For 7 films that contain sulfur, the surface energy, net spin moment per atom and work function below were calculated with PBE in VASP 6.6.1.

```
crystal        crystal structure    film  surface energy (J/m²)  net moment per atom (μB)  work function (eV)
Mn2TeS(11-20)                R3m   6.3 Å                   0.31                       2.3               4.947
La2NiS4(100)              I4/mmm  11.7 Å                   0.43                       0.1               5.068
V4GaS8(001)                F-43m   9.7 Å                   0.28                       0.4               5.133
CaMn5S6(100)                C2/m  16.6 Å                   0.77                       2.0               4.517
Mn2HgS3(100)                Imm2   6.1 Å                   0.39                       1.6               4.732
CrS2(110)                  I-42d   7.2 Å                   0.00                       0.7               5.666
EuS(001)               rock salt   8.8 Å                   0.47                       3.5               2.412
```

EuS(001) has the largest net spin moment per atom in the table (3.5 μB), and La2NiS4(100) has the smallest (0.1 μB). Work function and net spin moment per atom mostly move in opposite directions here. One exception: CrS2(110) has a larger work function than La2NiS4(100) (5.666 eV against 5.068 eV), while its net spin moment per atom is larger (0.7 μB against 0.1 μB).